Using Quantum ESPRESSO, I obtained the density and lattice parameter a of 12 crystals of the NiAs type at the LDA level. These calculated values are listed in the table. Unlike the other columns, the mean atomic mass is not a result of the calculations but is fixed by the formula.

| crystal | mean atomic mass (u) | density (g/cm³) | a (Å) |
|---|---|---|---|
| BN | 12 | 3.925 | 2.47 |
| AlRh | 65 | 8.008 | 2.83 |
| CrP | 41 | 5.917 | 3.02 |
| NiS | 45 | 6.066 | 3.38 |
| CoAs | 67 | 8.581 | 3.49 |
| PdS | 69 | 7.450 | 3.57 |
| NiAs | 67 | 8.159 | 3.58 |
| CuSn | 91 | 8.567 | 4.07 |
| IrPb | 200 | 16.419 | 4.09 |
| HgTe | 164 | 10.184 | 4.13 |
| MnBi | 132 | 10.564 | 4.16 |
| CdAu | 155 | 12.432 | 4.22 |

I find the largest lattice parameter a for CdAu (4.22 Å) and the smallest lattice parameter a for BN (2.47 Å). I observe a general tendency for the mean atomic mass to be higher in crystals whose lattice parameter a is larger, with some exceptions. I find a departure from this tendency in MnBi and IrPb. The lattice parameter a is 4.16 Å for MnBi and 4.09 Å for IrPb, so it is larger for MnBi, yet the mean atomic mass of MnBi, 132 u, is lower than the 200 u of IrPb.